# Table of defect formation energy and outward shift of the neighbours for point defects in crystals that contain oxygen

This table covers 9 point defects in crystals that contain oxygen. For each crystal it gives defect formation energy and outward shift of the neighbours, as calculated with SevenNet-l3i5+D3(BJ) in SevenNet.

\begin{tabular}{lrrrr}
\hline
crystal & crystal structure & defect & defect formation energy (eV) & mean outward shift of neighbours (Å) \\
\hline
AlGaCu2O4 & P-3m1 & Ga-on-Cu antisite, cell of 32 atoms & -0.344 & 0.0 \\
LaHf2AgO6 & Pmn2\_1 & Hf vacancy, cell of 39 atoms & 13.222 & 0.1 \\
HfSi2SnO8 & I-4m2 & Si-on-Sn antisite, cell of 48 atoms & -0.275 & -0.1 \\
SrTiO3 & I4/mcm & Ti-on-Sr antisite, cell of 40 atoms & 3.853 & -0.1 \\
ZrO2 & P2\_1/c & Zr vacancy, cell of 23 atoms & 16.187 & 0.2 \\
ZrHfO4 & P-4m2 & O vacancy (next to 2 Hf), cell of 23 atoms & 6.424 & -0.1 \\
GeSnO4 & Cmmm & Ge vacancy, cell of 23 atoms & 11.572 & 0.1 \\
NaLiTaNbO6 & R3 & Nb vacancy, cell of 39 atoms & 16.532 & 0.1 \\
Mg3ZnO4 & Pm-3m & Mg vacancy, cell of 31 atoms & 7.459 & 0.1 \\
\hline
\end{tabular}

Where the defect formation energy is higher, the outward shift of the neighbours is usually larger too. The tendency fails for the Ti-on-Sr antisite in SrTiO3 and the Ga-on-Cu antisite in AlGaCu2O4. The defect formation energy is 3.853 eV for the Ti-on-Sr antisite in SrTiO3 and −0.344 eV for the Ga-on-Cu antisite in AlGaCu2O4. The outward shift of the neighbours is −0.1 Å for the Ti-on-Sr antisite in SrTiO3 and 0.0 Å for the Ga-on-Cu antisite in AlGaCu2O4, so that of the Ti-on-Sr antisite in SrTiO3 is smaller. The defect formation energy is highest for the Nb vacancy in NaLiTaNbO6 (16.532 eV). It is lowest for the Ga-on-Cu antisite in AlGaCu2O4 (−0.344 eV). All defects here carry no charge. Atoms are exchanged with the pure elements in the energy reference.